### The electron mean free path at 300 K, volume per atom and formation energy of crystals of space group P6_3/mmc as calculated

Below are 11 crystals of space group P6_3/mmc with their electron mean free path at 300 K, volume per atom and formation energy. All values are calculated, with r2SCAN in the unnamed code.

| crystal | electron mean free path at 300 K (nm) | volume per atom (Å³) | formation energy (eV/atom) |
|---|---|---|---|
| Cu3Ge | 13.04 | 12.38 | 0.020 |
| InCu3 | 15.34 | 13.83 | −0.010 |
| MgAg3 | 30.59 | 17.47 | −0.123 |
| NbNi3 | 7.94 | 12.03 | −0.266 |
| VRh3 | 8.95 | 13.41 | −0.425 |
| Ta2Al3Ir | 4.17 | 15.25 | −0.652 |
| Hf2RuC | 3.64 | 15.10 | −0.653 |
| HfP | 9.68 | 17.96 | −1.437 |
| Ti3InN2 | 2.46 | 12.67 | −1.452 |
| Ti3AlN2 | 3.42 | 11.85 | −1.517 |
| Ti3GaN2 | 2.61 | 11.75 | −1.532 |

In most pairs of crystals, the one with the higher formation energy also has the longer electron mean free path at 300 K. One deviation concerns Cu3Ge and MgAg3: with 0.020 eV/atom against −0.123 eV/atom, Cu3Ge has the higher formation energy, yet its electron mean free path at 300 K, 13.04 nm, is shorter than the 30.59 nm of MgAg3. The same break occurs between NbNi3 and HfP, too. In my data NbNi3 has a formation energy of −0.266 eV/atom and HfP one of −1.437 eV/atom, so the formation energy of NbNi3 is higher. Even so, the electron mean free path at 300 K of NbNi3 comes out at 7.94 nm, which is shorter than the 9.68 nm of HfP. Separating out the 3 crystals that contain nitrogen gives a mean electron mean free path at 300 K of 2.83 nm for them and 11.67 nm for the rest.